### Calculated transverse speed of sound, volume per atom and formation energy for crystals that contain lithium

In the following table, 8 crystals that contain lithium are compared by their transverse speed of sound, volume per atom and formation energy. These values come from calculations with vdW-DF-cx in SIESTA 5.4.2.

| crystal | structure | transverse speed of sound (km/s) | volume per atom (Å³) | formation energy (eV/atom) |
|---|---|---|---|---|
| LiTiAlPd | F-43m | 3.72 | 14.4 | −0.5546 |
| LiMgSb | half-Heusler | 2.10 | 22.0 | −0.3743 |
| LiCdBi | half-Heusler | 1.36 | 26.4 | −0.1931 |
| LiZrAlPd | F-43m | 3.43 | 15.9 | −0.6145 |
| Li2TaSbO6 | R3 | 3.90 | 10.7 | −2.2457 |
| LiYAgP2 | Pmmm | 2.45 | 17.2 | −0.7315 |
| LiMgAl | half-Heusler | 1.98 | 21.6 | 0.2384 |
| LiHfAlPd | F-43m | 2.91 | 15.6 | −0.5699 |

The transverse speed of sound ranges from 1.36 km/s for LiCdBi up to 3.90 km/s for Li2TaSbO6. Crystals with a higher transverse speed of sound mostly have a smaller volume per atom, although this is a tendency and not a strict rule.

LiMgSb departs from this tendency: its transverse speed of sound is higher than that of LiMgAl (2.10 km/s against 1.98 km/s), yet its volume per atom is larger (22.0 Å³ against 21.6 Å³). If the table is split, the 3 crystals that contain palladium give a mean transverse speed of sound of 3.35 km/s, and the remaining crystals give 2.36 km/s.